Calculation record: Fermi velocity and density of states near the Fermi level of crystals of three elements

The following table holds the Fermi velocity and density of states near the Fermi level of 10 crystals of three elements. The values come from calculations in VASP 6.6.1 with LAK. Before these calculations, all structures had been relaxed with PBEsol. The mean atomic mass follows from the chemical formula and is not a result of the calculations.

```
crystal  structure  mean Fermi velocity (×10⁵ m/s)  mean atomic mass (u)  DOS within 0.2 eV of the Fermi level (states/eV per atom)
NiMoGe        I4mm                           3.463                  75.8                                                      0.489
Co2NiIr       P3m1                           3.864                  92.2                                                      0.660
AuBiTe2       P3m1                           4.575                 165.3                                                      0.242
ZnPbBi2     P4/mmm                          10.208                 172.6                                                      0.467
TiNbC          R3m                           3.669                  50.9                                                      0.661
In2CO         P3m1                           4.256                  64.4                                                      0.170
Cu2PtIr        R3m                           3.686                 128.6                                                      0.874
BaInPt       P-6m2                           4.557                 149.1                                                      0.710
In2SbP        R-3m                           8.459                  95.6                                                      0.396
BaPtPb       P-6m2                           5.915                 179.9                                                      0.583
```

In the table, the Fermi velocity of ZnPbBi2 (10.208 ×10⁵ m/s) is the highest, and that of NiMoGe (3.463 ×10⁵ m/s) the lowest. Across the table, the mean atomic mass mostly increases with the Fermi velocity. In2CO and Cu2PtIr depart from this tendency. The Fermi velocity of In2CO is higher (4.256 ×10⁵ m/s against 3.686 ×10⁵ m/s), but its mean atomic mass is lower (64.4 u against 128.6 u). In2SbP and AuBiTe2 form another exception. Of the two, In2SbP has the higher Fermi velocity, 8.459 ×10⁵ m/s against 4.575 ×10⁵ m/s, but its mean atomic mass of 95.6 u is lower than the 165.3 u of AuBiTe2.